Table 1 gives calculated values of volume per atom and formation energy for 6 crystals that contain tantalum. The calculations used PBEsol and were run in CP2K.

```
crystal     structure  volume per atom (Å³)  formation energy (eV/atom)
TaGeP2Cl         Ima2                21.027                       −0.26
TiTaNb2Ir8        R3m                15.800                       −0.26
Ta2NbAl9         Fmmm                15.762                       −0.35
TaNb2VO10          Cm                13.264                       −2.61
TaCo2Ir        P4/mmm                12.631                       −0.39
LiTaO3            R3c                10.484                       −2.86
```

The volume per atom ranges from 10.484 Å³ for LiTaO3 to 21.027 Å³ for TaGeP2Cl. Where the formation energy is higher, the volume per atom is usually larger as well. The trend does not hold for TaCo2Ir relative to TaNb2VO10. The formation energy is higher for TaCo2Ir (−0.39 eV/atom) than for TaNb2VO10 (−2.61 eV/atom). The volume per atom of TaCo2Ir (12.631 Å³) is nonetheless smaller than that of TaNb2VO10 (13.264 Å³).

Not every crystal considered here is known to be producible. Calculations of this type cannot decide that question, and some of the crystals exist only in theory.